Here we look at 15 films with (100) faces that contain silicon. For each one, the table gives the density of states near the Fermi level and work function, calculated with LDA using SIESTA 5.4.2. A different method, PBE, was used earlier to relax the crystal structures.

```
crystal           crystal structure                    film  DOS within 0.2 eV of the Fermi level (states/eV per atom)  work function (eV)
VWMoSi2Ge(100)                    –   8 Å, V at the surface                                                       0.81                3.85
MnCoSi(100)                    Pnma                  11.4 Å                                                       0.79                3.99
Al2WMoSi2(100)                    –  8 Å, Al at the surface                                                       0.79                3.25
HfCoNiSi2(100)                I-4m2                   7.5 Å                                                       0.77                4.42
ScZr3Si4(100)                  Imm2                   5.7 Å                                                       0.76                3.71
WMoSi2As2(100)                    –  8 Å, As at the surface                                                       0.73                4.90
HfWMoSi2Ge(100)                   –  8 Å, Hf at the surface                                                       0.65                3.08
Mn2GaSi(100)                 Pmn2_1                   5.8 Å                                                       0.64                4.63
WMoSi4(100)                       –  8 Å, Si at the surface                                                       0.56                4.54
ZrCuSiAs(100)                P4/nmm                   7.3 Å                                                       0.50                4.60
CoNiRuSi6(100)                 Imm2                   3.8 Å                                                       0.50                4.78
Ta2Pt6Si3Ge(100)                  –  8 Å, Ta at the surface                                                       0.47                4.88
Si3Ge2C(100)                   Imm2                   5.5 Å                                                       0.41                5.05
Co3Ni2Si10(100)                C2/m                  11.0 Å                                                       0.37                4.94
Pt2SiGe(100)                   Pmma                   5.0 Å                                                       0.17                5.12
```

Crystals with a larger work function mostly have a lower density of states near the Fermi level. The trend is not followed by MnCoSi(100) and HfWMoSi2Ge(100). The work function of MnCoSi(100) is larger (3.99 eV, against 3.08 eV for HfWMoSi2Ge(100)), while the density of states near the Fermi level of MnCoSi(100), at 0.79 states/eV per atom, is higher than the 0.65 states/eV per atom of HfWMoSi2Ge(100). We find the same kind of exception for WMoSi2As2(100) and ZrCuSiAs(100). With 4.90 eV, WMoSi2As2(100) has the larger work function, while ZrCuSiAs(100) has 4.60 eV. The density of states near the Fermi level of WMoSi2As2(100), however, is higher: 0.73 states/eV per atom against 0.50 states/eV per atom for ZrCuSiAs(100). Averaged over the 5 crystals that contain molybdenum, the work function is 3.92 eV. Over all the others, it is 4.61 eV.